Listed are 7 crystals that contain fluorine and their band gaps. The calculations used LDA and were carried out in Quantum ESPRESSO 7.5. Before these calculations, the structures had been relaxed with HSE06+D3. The mean atomic mass is not a calculated result. It follows from the chemical formula.

```
crystal,mean atomic mass (u),band gap (eV)
PbH3F (Pnma),45.8,4.08
NbInF8 (Amm2),36.0,3.59
NbGaF8 (Cmmm),31.5,3.60
ScNbF8 (Amm2),29.0,4.36
NbAlF8 (Amm2),27.2,4.42
CF4 (C2/c),17.6,9.06
H3CF (P2_1/c),6.8,6.55
```

The band gap ranges from 3.59 eV for NbInF8 to 9.06 eV for CF4. In most pairs of crystals, the one with the higher mean atomic mass has the smaller band gap.

Not every crystal fits. PbH3F has the higher mean atomic mass (45.8 u, against 36.0 u for NbInF8) but the larger band gap (4.08 eV, against 3.59 eV). Taken as a group, the 4 crystals that contain niobium have a mean band gap of 3.99 eV. The remaining crystals have a mean of 6.56 eV.